Using VASP with PBEsol, the density of states near the Fermi level and net spin moment per atom of 8 crystals that contain arsenic were calculated, and they are listed in the following table.

```
crystal,DOS within 0.2 eV of the Fermi level (states/eV per atom),net moment per atom (μB)
YCrAsS (P4/nmm),0.3,0.000
V2Al3As3 (R32),0.5,0.283
Ca3TiAs2C (P-6m2),0.6,0.169
Ca3VAs2C (P-6m2),0.6,0.323
Mn3Ni3AsP2 (P-6),0.6,0.761
Cr3MoAs4 (P2/m),0.7,0.891
CsFe2As2 (I4/mmm),0.8,0.303
EuFe2As2 (I4/mmm),1.0,1.365
```

The net spin moment per atom and the density of states near the Fermi level tend to rise together: a larger net spin moment per atom usually goes with a higher density of states near the Fermi level. The tendency does not hold for Mn3Ni3AsP2 and CsFe2As2. Although the net spin moment per atom of Mn3Ni3AsP2 is larger (0.761 μB against 0.303 μB), its density of states near the Fermi level is lower (0.6 states/eV per atom against 0.8 states/eV per atom). The net spin moment per atom ranges from 0.000 μB for YCrAsS to 1.365 μB for EuFe2As2.